The table lists the ionisation energy and electron affinity of 12 films that contain oxygen, calculated with HSE06@PBE in GPAW. The structures had been relaxed beforehand with PBEsol.

| crystal | crystal structure | film | ionisation energy (eV) | electron affinity (eV) |
|---|---|---|---|---|
| BaSrO4(100) | Pmn2_1 | 7.6 Å | 4.7 | 0.8 |
| La2O3(0001) | P-3m1 | 18.1 Å | 6.6 | 0.9 |
| LaYO3(010) | C2/m | 5.7 Å | 5.0 | 1.2 |
| LiHC2O2(010) | P-1 | 14.1 Å | 7.3 | 2.8 |
| Si2N2O(010) | – | 8 Å, N at the surface | 7.5 | 3.0 |
| HfGeO4(001) | I4_1/a | 7.8 Å | 8.8 | 3.3 |
| Mg2SnO4(010) | Pbam | 14.7 Å | 8.0 | 3.3 |
| NbGaO4(100) | I-4m2 | 7.6 Å | 8.4 | 3.5 |
| SrSb2O6(10-11) | P-31m | 3.5 Å | 7.8 | 4.2 |
| GeO2(100) | P4_12_12 | 7.4 Å | 8.9 | 4.3 |
| HfSnO4(010) | Cmmm | 13.6 Å | 8.7 | 5.1 |
| ZrGeO4(010) | Cmmm | 10.0 Å | 8.2 | 5.6 |

On the whole, the electron affinity rose with the ionisation energy, though not in every case. A counterexample was HfGeO4(001) compared with ZrGeO4(010). Its ionisation energy of 8.8 eV exceeded the 8.2 eV of ZrGeO4(010), but its electron affinity of 3.3 eV was smaller than the 5.6 eV of ZrGeO4(010). GeO2(100) had the highest ionisation energy, 8.9 eV, and BaSrO4(100) the lowest, 4.7 eV.